Here are the defect formation energy and density of states near the Fermi level I got for 10 nitrogen interstitials. All values were calculated in Quantum ESPRESSO with PBEsol.

```json
[
  {"crystal": "LaGa2", "crystal structure": "P6/mmm", "defect": "N interstitial, cell of 25 atoms", "defect formation energy (eV)": -1.001, "DOS within 0.4 eV of the Fermi level (states/eV per atom)": 0.463},
  {"crystal": "Nb3CN2", "crystal structure": "P-6m2", "defect": "N interstitial, cell of 25 atoms", "defect formation energy (eV)": 2.045, "DOS within 0.4 eV of the Fermi level (states/eV per atom)": 0.236},
  {"crystal": "CsO2", "crystal structure": "I4/mmm", "defect": "N interstitial, cell of 25 atoms", "defect formation energy (eV)": -1.131, "DOS within 0.4 eV of the Fermi level (states/eV per atom)": 1.181},
  {"crystal": "TaAl", "crystal structure": "P4/mmm", "defect": "N interstitial, cell of 33 atoms", "defect formation energy (eV)": -0.491, "DOS within 0.4 eV of the Fermi level (states/eV per atom)": 0.476},
  {"crystal": "ScN", "crystal structure": "rock salt", "defect": "N interstitial, cell of 55 atoms", "defect formation energy (eV)": 7.604, "DOS within 0.4 eV of the Fermi level (states/eV per atom)": 0.086},
  {"crystal": "W2MoN3", "crystal structure": "P-6m2", "defect": "N interstitial, cell of 25 atoms", "defect formation energy (eV)": 2.647, "DOS within 0.4 eV of the Fermi level (states/eV per atom)": 0.401},
  {"crystal": "IrO2", "crystal structure": "P4_2/mnm", "defect": "N interstitial, cell of 25 atoms", "defect formation energy (eV)": 3.577, "DOS within 0.4 eV of the Fermi level (states/eV per atom)": 0.439},
  {"crystal": "Nb2CN", "crystal structure": "P-3m1", "defect": "N interstitial, cell of 37 atoms", "defect formation energy (eV)": 3.479, "DOS within 0.4 eV of the Fermi level (states/eV per atom)": 0.382},
  {"crystal": "TiSi", "crystal structure": "Cmmm", "defect": "N interstitial, cell of 33 atoms", "defect formation energy (eV)": -0.402, "DOS within 0.4 eV of the Fermi level (states/eV per atom)": 0.599},
  {"crystal": "Al3CuPt", "crystal structure": "P3m1", "defect": "N interstitial, cell of 31 atoms", "defect formation energy (eV)": -0.101, "DOS within 0.4 eV of the Fermi level (states/eV per atom)": 0.205}
]
```

The lowest density of states near the Fermi level belonged to the N interstitial in ScN (0.086 states/eV per atom) and the highest density of states near the Fermi level to the N interstitial in CsO2 (1.181 states/eV per atom). There was a general tendency for a higher density of states near the Fermi level to go with a lower defect formation energy. The N interstitial in IrO2 and the N interstitial in Al3CuPt did not fit this. The density of states near the Fermi level of the N interstitial in IrO2 was higher (0.439 states/eV per atom against 0.205 states/eV per atom), but its defect formation energy was higher, 3.577 eV against −0.101 eV. Taking only the 4 crystals that contain nitrogen, I got a mean density of states near the Fermi level of 0.276 states/eV per atom. The others gave a mean of 0.560 states/eV per atom.